The lattice parameter a and Debye temperature of crystals of space group Pm-3m that contain phosphorus, calculated

Calculated values of lattice parameter a and Debye temperature follow for 11 crystals of space group Pm-3m that contain phosphorus. Method: PET-OMAD-S. Program: UPET 0.3.1.

| crystal | a (Å) | elastic Debye temperature (K) |
|---|---|---|
| Al4P3N | 4.85 | 615.9 |
| Lu3InP | 5.06 | 232.9 |
| Lu3ZrP4 | 5.38 | 299.1 |
| La4PN3 | 5.50 | 335.8 |
| Sn4AsP3 | 5.56 | 303.0 |
| Y4P3S | 5.57 | 421.9 |
| Sn4As3P | 5.66 | 261.9 |
| La4P3S | 5.95 | 240.6 |
| La4P3Se | 6.00 | 216.8 |
| La4P3Te | 6.11 | 207.6 |
| La4PTe3 | 6.29 | 158.8 |

Of the crystals listed, La4PTe3 has the largest lattice parameter a (6.29 Å). The smallest belongs to Al4P3N (4.85 Å). Broadly, as the lattice parameter a rises here, the Debye temperature falls. Not every pair follows the tendency. Y4P3S has a larger lattice parameter a than Lu3InP (5.57 Å and 5.06 Å), but its Debye temperature is higher (421.9 K and 232.9 K).